## How point defects in crystals that contain iodine compare: maximum gap near the Fermi level, defect formation energy, outward shift of the neighbours and maximum shift of a host atom

Here are 8 point defects in crystals that contain iodine with their maximum gap near the Fermi level, defect formation energy, outward shift of the neighbours and maximum shift of a host atom. None of these numbers were measured. They come from r2SCAN calculations run in the unnamed plane-wave code.

\begin{tabular}{lrrrrrr}
\hline
crystal & crystal structure & defect & max. gap near the Fermi level (eV) & defect formation energy (eV) & mean outward shift of neighbours (Å) & max. shift of a host atom (Å) \\
\hline
AgBiAsI & R3m & I-on-Bi antisite, cell of 28 atoms & 0.4 & 0.65 & 0.323 & 0.9 \\
NaI & rock salt & I vacancy, cell of 31 atoms & 3.1 & 0.82 & -0.073 & 0.1 \\
RbAuIBr2 & P-1 & Br vacancy (4-fold site), cell of 29 atoms & 1.5 & 1.37 & 0.231 & 3.3 \\
CsIO3 & R3m & O vacancy, cell of 34 atoms & 2.2 & 1.82 & -0.158 & 0.2 \\
CsGeI3 & R3m & I vacancy, cell of 44 atoms & 1.2 & 2.46 & 0.237 & 0.4 \\
LaBi2IO4 & P4/mmm & I-on-Bi antisite, cell of 32 atoms & 2.1 & 3.40 & 0.069 & 0.1 \\
LaSc2S4I & P4/mmm & S vacancy, cell of 31 atoms & 1.5 & 3.43 & 0.199 & 0.3 \\
Cs2SnI5Br & I4mm & I-on-Sn antisite, cell of 36 atoms & 0.8 & 3.67 & 0.151 & 0.2 \\
\hline
\end{tabular}

At the top for maximum gap near the Fermi level stands the I vacancy in NaI, with 3.1 eV. At the bottom stands the I-on-Bi antisite in AgBiAsI, with 0.4 eV. There is a clear trend. A larger maximum gap near the Fermi level tends to come with a smaller outward shift of the neighbours. A few crystals may break it. The tendency does not hold for the Br vacancy in RbAuIBr2 and the I-on-Sn antisite in Cs2SnI5Br. With 1.5 eV against 0.8 eV, the Br vacancy in RbAuIBr2 has the larger maximum gap near the Fermi level, but with 0.231 Å against 0.151 Å, its outward shift of the neighbours is larger. These are neutral defects. The energies count atoms as coming from, or going to, the pure elements.